The following table holds calculated band gap and density for 14 crystals of space group C2/m. SIESTA 5.4.2 was used with WC for all of them. Measured band gaps are usually larger than those calculated with WC.

```
crystal     band gap (eV)  density (g/cm³)
Sr2MgB2O6            4.66            4.247
Al2O3                4.47            3.581
Li3AlGa2O6           4.26            4.474
Lu2ScAlO6            3.80            7.803
Ba2YTaO6             3.46            7.133
Ba4ZrSnO8            3.13            6.361
KNaGa2O4             2.94            4.805
SnPb5Te6             0.47            7.944
In2AgAu3             0.00           13.562
TiPtSn2Se8           0.00            6.130
Ag3W5                0.00           15.915
TiMo                 0.00            7.529
Hf2TiN3              0.00           11.370
NbSb2                0.00            8.195
```

Compare the band gap with the density. Where the band gap is larger, the density tends to be lower. An exception is Lu2ScAlO6. Its band gap of 3.80 eV is larger than the 0.00 eV of TiPtSn2Se8. Its density of 7.803 g/cm³ is higher than the 6.130 g/cm³ of TiPtSn2Se8. Group the crystals by whether they contain oxygen. There are 7 that do, with a mean band gap of 3.82 eV. The others have a mean band gap of 0.07 eV.